# Density of states near the Fermi level and work function for a set of films with (110) faces

The table lists the density of states near the Fermi level and work function of 11 films with (110) faces, calculated with PBE in VASP 6.6.1. Structural relaxation was carried out beforehand with PBEsol.

\begin{tabular}{lrrrr}
\hline
crystal & crystal structure & film & DOS within 0.2 eV of the Fermi level (states/eV per atom) & work function (eV) \\
\hline
FePt(110) & P4/mmm & 3.8 Å & 0.950 & 5.0 \\
Au(110) & – & 9 Å, Au at the surface & 0.319 & 5.0 \\
NiSi2(110) & fluorite & 11.4 Å & 0.260 & 4.6 \\
TiAlRu2(110) & Heusler & 8.5 Å & 0.690 & 4.6 \\
Cu(110) & fcc & 10.1 Å & 0.306 & 4.5 \\
MnNi2Sb(110) & Heusler & 8.4 Å & 0.634 & 4.4 \\
ZrAlCu2(110) & Heusler & 8.7 Å & 0.492 & 4.3 \\
TaC(110) & rock salt & 9.4 Å & 0.366 & 4.0 \\
NbC(110) & zinc blende & 8.5 Å & 0.422 & 3.9 \\
LiZn(110) & CsCl type & 12.9 Å & 0.402 & 3.3 \\
TiN(110) & rock salt & 10.4 Å & 0.459 & 3.1 \\
\hline
\end{tabular}

Among the listed crystals, the density of states near the Fermi level is highest for FePt(110) (0.950 states/eV per atom) and lowest for NiSi2(110) (0.260 states/eV per atom). The data give no indication of a systematic dependence of the density of states near the Fermi level on the work function.